Crystals of space group P3m1: lattice parameter a and minimum direct gap from calculation

We calculated the lattice parameter a and minimum direct gap of 12 crystals of space group P3m1 using PBE+D3(BJ) as implemented in GPAW. The table below collects the values. The mean atomic mass in the table was not a result of the calculations. It followed directly from the chemical formula.

| crystal | a (Å) | mean atomic mass (u) | minimum direct gap (eV) |
|---|---|---|---|
| Al2GaN3 | 3.143 | 27.6 | 2.9 |
| ZnBeSe2 | 3.793 | 58.1 | 2.3 |
| AlGa2InS4 | 3.651 | 51.2 | 1.5 |
| Ga4SeS3 | 3.649 | 56.8 | 1.3 |
| MgZn2O3 | 3.244 | 33.8 | 1.3 |
| ScInO3 | 3.390 | 41.6 | 1.2 |
| CdTe | 4.566 | 120.0 | 1.2 |
| ZrHfSe2S2 | 3.673 | 82.0 | 1.2 |
| Zr2HfSeS5 | 3.638 | 66.7 | 1.0 |
| Al2GaSb3 | 4.343 | 81.5 | 0.6 |
| TiSnS4 | 3.529 | 49.1 | 0.6 |
| AlGaInAs3 | 4.114 | 72.7 | 0.2 |

At one end of the range was CdTe, with a lattice parameter a of 4.566 Å. At the other was Al2GaN3, with 3.143 Å. Where the mean atomic mass was higher, the lattice parameter a was usually larger too. One exception was ZrHfSe2S2 compared with AlGaInAs3. Its mean atomic mass was higher, at 82.0 u versus 72.7 u, but its lattice parameter a, at 3.673 Å, was smaller than the 4.114 Å of AlGaInAs3. A similar departure appeared when Zr2HfSeS5 was set beside AlGa2InS4. Although the mean atomic mass of Zr2HfSeS5 was higher, at 66.7 u to 51.2 u, its lattice parameter a was smaller, at 3.638 Å against 3.651 Å.